What follows are the calculated band gaps of 9 crystals that contain hafnium. The method was HSE06, and the program was VASP 6.6.1. These calculations start from structures relaxed with PBEsol. The calculations did not produce the mean atomic mass. It follows from the formula of each crystal.

```
crystal    structure  mean atomic mass (u)  band gap (eV)
Hf2SiGeO8       Imm2                    49          4.211
HfTiO4        I4_1md                    48          3.963
Ba2HfTiO6      Fm-3m                    60          3.957
Ba2HfTiO6       Pmm2                    60          3.865
HfTi3O8         C222                    38          3.764
Hf2TiGeO8       P2/m                    50          3.751
Sr2HfPbO6     P4/mmm                    66          1.948
HfTeHF          Pmmm                    82          0.000
HfWO4           Pnc2                    71          0.000
```

Among the crystals, 5 contain titanium. Their mean band gap is 3.860 eV, compared with 1.540 eV for the others. Crystals with a higher mean atomic mass tend to have a smaller band gap. The tendency does not hold for Hf2SiGeO8 and HfTi3O8. Of the two, Hf2SiGeO8 has the higher mean atomic mass, at 49 u compared with 38 u. But its band gap of 4.211 eV is larger than the 3.764 eV of HfTi3O8.